### Point defects in crystals that contain tungsten compared by change in volume per atom and density of states near the Fermi level

For 14 point defects in crystals that contain tungsten, the table gives the change in volume per atom and density of states near the Fermi level that PBEsol calculations in VASP yield.

| crystal | crystal structure | defect | change in volume (%) | DOS within 0.4 eV of the Fermi level (states/eV per atom) |
|---|---|---|---|---|
| WSiGe | P4/mmm | 12.5% Zn | 0.47 | 0.27 |
| WMo | Cmmm | 25% Nb | 1.34 | 0.49 |
| WSiC2 | P3m1 | N-doped, −0.5% biaxial strain in the (0001) plane, cell of 32 atoms | 0.18 | 0.35 |
| YTaW4 | F-43m | Mo-doped, cell of 24 atoms | -0.38 | 0.46 |
| Ta2W3Mo2 | Fmm2 | 16.7% Nb | 0.64 | 0.56 |
| HfNbWC3 | P3m1 | 8.33% N | -0.11 | 0.32 |
| W2MoN3 | P-62c | Sn-doped, cell of 36 atoms | 2.66 | 0.46 |
| Al10WMo | P312 | Si-doped, cell of 48 atoms | -0.41 | 0.20 |
| TaW | Cmmm | 25% Fe | -3.49 | 0.69 |
| WN | WC type | 5.56% Sb | 3.14 | 0.43 |
| Al5W3 | Pmmm | 5% Cd | 1.24 | 0.56 |
| Ir3W | P6_3/mmc | Mo-doped, cell of 24 atoms | -0.11 | 0.56 |
| ZrAl6W | C2/m | 8.33% Sn, +1% biaxial strain in the (001) plane | 1.19 | 0.28 |
| Ru6WMo | P-6m2 | Ni-doped, cell of 24 atoms | -0.83 | 0.91 |

The change in volume per atom does not follow the density of states near the Fermi level in any clear way here. The lowest density of states near the Fermi level belongs to Si-doped Al10WMo (0.20 states/eV per atom), the highest density of states near the Fermi level to Ni-doped Ru6WMo (0.91 states/eV per atom).